A computational survey of maximum atomic spin moment and maximum gap near the Fermi level in point defects in crystals that contain sulfur

For 6 point defects in crystals that contain sulfur, the maximum atomic spin moment and maximum gap near the Fermi level given below were computed with VASP 6.6.1 at the SCAN+rVV10 level. All calculations were performed on structures previously relaxed at the r2SCAN level.

```
crystal,crystal structure,defect,max. spin moment of an atom (μB),max. gap near the Fermi level (eV)
ZnS,wurtzite,"Bi-doped, cell of 36 atoms",0.293,1.9
Ag2SO3,P2_1/c,"Bi-doped, cell of 48 atoms",0.151,2.0
PtS,P4_2/mmc,"Si-doped, cell of 32 atoms",0.152,0.4
SnS2,I-42d,"Sb-doped, cell of 30 atoms",0.136,1.1
BiAs2S4,P1,"Ge-doped, cell of 28 atoms",0.178,0.6
CdAg2SiS4,Pmn2_1,"Ga-doped, cell of 32 atoms",0.296,0.7
```

The maximum atomic spin moment and the maximum gap near the Fermi level do not appear to be correlated in any systematic way for these crystals. The comparison of Bi-doped ZnS with Ga-doped CdAg2SiS4 is instructive: the maximum atomic spin moment is practically equal (0.293 μB versus 0.296 μB), while the maximum gap near the Fermi level differs clearly (1.9 eV versus 0.7 eV). Of all entries, Bi-doped Ag2SO3 shows the largest maximum gap near the Fermi level, 2.0 eV, whereas the maximum gap near the Fermi level of Si-doped PtS, 0.4 eV, is the smallest.